Calculations with PET-OMat-S+D3(BJ) in UPET give the maximum shift of a host atom and defect formation energy of 10 hydrogen interstitials, collected in the table below.

| crystal | crystal structure | defect | max. shift of a host atom (Å) | defect formation energy (eV) |
|---|---|---|---|---|
| W4Se7S | P3m1 | H interstitial, cell of 37 atoms | 0.0 | 0.466 |
| GaAlN2 | Pmc2_1 | H interstitial, cell of 33 atoms | 0.1 | 2.698 |
| ScAlInN3 | P3m1 | H interstitial, cell of 25 atoms | 0.1 | 1.484 |
| PtP2 | Pa-3 | H interstitial, cell of 25 atoms | 0.4 | 1.456 |
| GaInO3 | R-3 | H interstitial, cell of 41 atoms | 0.4 | 0.526 |
| GaInSe2 | P-6m2 | H interstitial, cell of 33 atoms | 0.5 | 0.718 |
| Al2GaAs2P | Pm | H interstitial, cell of 25 atoms | 0.5 | 1.320 |
| ZnSe | zinc blende | H interstitial, cell of 33 atoms | 0.6 | 1.774 |
| Li3N | P6/mmm | H interstitial, +1% biaxial strain in the (0001) plane, cell of 33 atoms | 0.6 | -0.204 |
| Ag4Br3Cl | Pm-3m | H interstitial, cell of 33 atoms | 1.0 | 1.293 |

Set side by side, the defect formation energies and maximum shifts of a host atom in the table do not follow each other in any obvious way.

All defects here are neutral, and their energies refer to atoms exchanged with the pure elements.